# Computed density of states near the Fermi level and maximum shift of a host atom, silicon vacancies

The following table holds calculated density of states near the Fermi level and maximum shift of a host atom for 11 silicon vacancies. We run all calculations with r2SCAN in VASP.

```
crystal	crystal structure	defect	DOS within 0.4 eV of the Fermi level (states/eV per atom)	max. shift of a host atom (Å)
Ta5Si3	I4/mcm	Si vacancy (10-fold site), cell of 31 atoms	0.319	0.07
HfTiNb2Si4	R3m	Si vacancy (next to 3 Hf and 3 Ti), cell of 31 atoms	0.561	0.07
Ti5V3Si8	Cmmm	Si vacancy (next to 4 Si, 6 Ti and 2 V), cell of 31 atoms	0.694	0.09
HfSi	Pnma	Si vacancy, cell of 31 atoms	0.382	0.10
NbW2Si5Ge	Cm	Si vacancy (site 5 of 5), cell of 26 atoms	0.330	0.12
WSi2	I4/mmm	Si vacancy, cell of 26 atoms	0.327	0.12
W2MoSi4Ge2	Fmm2	Si vacancy (next to 2 Ge, 3 Mo, 3 Si and 2 W), cell of 26 atoms	0.344	0.13
NiSi	Pmmn	Si vacancy, cell of 31 atoms	0.212	0.14
TaSiC2	P3m1	Si vacancy, cell of 35 atoms	0.313	0.42
Si3C	R-3m	Si vacancy (next to 1 C), cell of 31 atoms	0.160	0.46
Si5C	P-6m2	Si vacancy (site 1 of 5), cell of 35 atoms	0.207	0.76
```

A nearly equal density of states near the Fermi level (0.319 states/eV per atom for the Si vacancy in Ta5Si3, 0.313 states/eV per atom for the Si vacancy in TaSiC2) does not bring a similar maximum shift of a host atom here, since the values are 0.07 Å and 0.42 Å. The table shows a tendency for maximum shift of a host atom to fall where density of states near the Fermi level rises. One departure is seen for the Si vacancy in W2MoSi4Ge2, whose density of states near the Fermi level of 0.344 states/eV per atom is higher than the 0.319 states/eV per atom of the Si vacancy in Ta5Si3, while its maximum shift of a host atom of 0.13 Å is larger than the 0.07 Å of the Si vacancy in Ta5Si3. The 3 crystals that contain carbon have a mean maximum shift of a host atom of 0.55 Å, the others one of 0.11 Å.